## Calculated Debye temperature, formation energy, longitudinal speed of sound and Young's modulus of crystals that contain zirconium

For 9 crystals that contain zirconium, the Debye temperature, formation energy, longitudinal speed of sound and Young's modulus were calculated with PET-OMAD-S in UPET 0.3.1, and the results are collected in the following table.

```
crystal               elastic Debye temperature (K)  formation energy (eV/atom)  longitudinal speed of sound (km/s)  Young's modulus (GPa)
ZrTaSi (Fmmm)                                393.12                      -0.727                               5.318                 228.15
Zr4Ag4Si5Ge3 (I-42m)                         400.13                      -0.462                               5.455                 172.13
ZrAlCu2 (Heusler)                            323.51                      -0.375                               5.077                 105.47
ScZrGa2Ge2 (Amm2)                            341.36                      -0.640                               4.851                 122.20
ZrPt3Si3Ge (Pm)                              276.48                      -0.627                               4.394                 127.64
ZrMoSi2Ge2 (Amm2)                            469.73                      -0.384                               6.139                 218.40
ZrTi6N7 (R-3m)                               807.49                      -1.945                               9.040                 397.13
Zr3HfC4 (Pm-3m)                              591.26                      -0.951                               7.113                 354.52
Zr2SiC (Pmc2_1)                              554.94                      -0.582                               7.015                 267.31
```

The values of the formation energy extend from -1.945 eV/atom, obtained for ZrTi6N7, up to -0.375 eV/atom, obtained for ZrAlCu2. A tendency is seen for the formation energy to decrease as the Young's modulus increases: crystals with a higher Young's modulus mostly show a lower formation energy. Comparison of ZrMoSi2Ge2 with ScZrGa2Ge2 shows a departure from this pattern. The Young's modulus of ZrMoSi2Ge2 is higher (218.40 GPa compared with 122.20 GPa), whereas its formation energy is higher (-0.384 eV/atom compared with -0.640 eV/atom). The 5 crystals that contain silicon have a mean formation energy of -0.556 eV/atom, while the mean for the remaining crystals is -0.978 eV/atom.